A worked example: minimum optical phonon frequency, density and maximum zone-centre phonon frequency without LO shift in crystals of space group P4mm

We calculated the minimum optical phonon frequency, density and maximum zone-centre phonon frequency without LO shift of 10 crystals of space group P4mm with PET-OMat-S, running the calculations in UPET 0.3.1. The table gathers the results.

| crystal | min. optical phonon at Γ (cm⁻¹) | density (g/cm³) | max. phonon at Γ, no LO shift (cm⁻¹) |
|---|---|---|---|
| Cd3CoAgPt3 | 63.06 | 13.3 | 174.2 |
| Zn2SnSbP | 24.80 | 5.3 | 199.8 |
| Fe5Ni2Pd2Pt | 58.43 | 10.6 | 266.5 |
| MnFe6NiPt2 | 57.30 | 11.4 | 268.8 |
| TiCoCuPd | 147.30 | 8.6 | 269.4 |
| AlCoCuPt | 132.13 | 11.1 | 303.5 |
| La2AlCo2As | 80.27 | 6.5 | 310.7 |
| Mn2Al2GaSi | 139.60 | 5.0 | 351.6 |
| Ti2TaAl11Ni2 | 64.48 | 4.8 | 362.8 |
| KScTaBiO6 | -212.41 | 5.9 | 750.6 |

For maximum zone-centre phonon frequency without LO shift and minimum optical phonon frequency, this table shows no clear relation. Look first for negative entries among the phonon frequencies. Each one stands for an imaginary frequency, which shows that this form of the structure is not stable.